Here we turn to 6 crystals that contain fluorine. Their volume per atom, density and degree of spin polarisation near the Fermi level, as listed in the table, come from calculations with PBEsol performed in the unnamed plane-wave code. Only the mean atomic mass is independent of the calculations. It is obtained from the formula of each crystal.

```
crystal                volume per atom (Å³)  density (g/cm³)  degree of spin polarisation (%)  mean atomic mass (u)
CoSnF6 (Fm-3m)                         15.8              3.8                            100.0                  36.5
TiCoF6 (Fm-3m)                         14.3              3.2                            100.0                  27.6
CuF2 (P4_2/mnm)                        11.2              5.0                             97.8                  33.8
In2FeF4 (I4/mmm)                       16.4              5.2                             97.1                  51.6
Rb3CeF6 (Fm-3m)                        23.4              3.6                             90.7                  51.1
Sr2Fe2Se2OF2 (I4/mmm)                  16.6              5.5                             30.6                  55.4
```

- Within this set, Sr2Fe2Se2OF2 shows the highest density and TiCoF6 the lowest.
- Where the mean atomic mass is higher, the density is usually higher too.
- A comparison of Rb3CeF6 with CuF2 runs the other way. With 51.1 u against 33.8 u, the mean atomic mass of Rb3CeF6 is higher, while its density, 3.6 g/cm³ against 5.0 g/cm³, is lower.
- In Rb3CeF6 each atom occupies more space than in CuF2, at 23.4 Å³ compared with 11.2 Å³. That alone explains why Rb3CeF6 is the less dense crystal, even with its heavier atoms, since density is mean atomic mass divided by volume per atom.
- Consider In2FeF4 and Rb3CeF6. Their mean atomic mass is practically the same, 51.6 u against 51.1 u, but their density is not, at 5.2 g/cm³ against 3.6 g/cm³.